# Defect formation energy and maximum atomic spin moment of point defects in crystals that contain silver

Below are defect formation energy and maximum atomic spin moment for 8 point defects in crystals that contain silver. The values come from PBE calculations run in VASP.

| crystal | crystal structure | defect | defect formation energy (eV) | max. spin moment of an atom (μB) |
|---|---|---|---|---|
| ScAgO2 | P6_3/mmc | Sc vacancy, cell of 31 atoms | 12.1 | 0.3 |
| Ba2NaCu2AgO4 | P-1 | Ba vacancy, cell of 29 atoms | 4.8 | 0.2 |
| InAgO2 | R-3m | Ag-on-In antisite, cell of 28 atoms | 4.4 | 0.6 |
| CrAgTe2 | R3m | Te vacancy (4-fold site), cell of 27 atoms | 2.3 | 3.4 |
| Co3Ag3Sn2 | R-3m | Sn vacancy, cell of 31 atoms | 1.9 | 1.7 |
| LaHf2AgO6 | Pmn2_1 | Ag vacancy, cell of 39 atoms | 0.7 | 0.1 |
| VAlAg2O4 | P-3m1 | Ag vacancy, cell of 31 atoms | -0.3 | 1.6 |
| AgHF2 | R-3m | F interstitial, cell of 53 atoms | -1.0 | 0.1 |

Split the table into the 5 crystals that contain oxygen and the rest. The mean maximum atomic spin moment is 0.6 μB in the first group and 1.7 μB in the second. Across these crystals, defect formation energy does not follow maximum atomic spin moment in any clear way.

Energies are for neutral defects, with atoms taken from or given to the pure elements.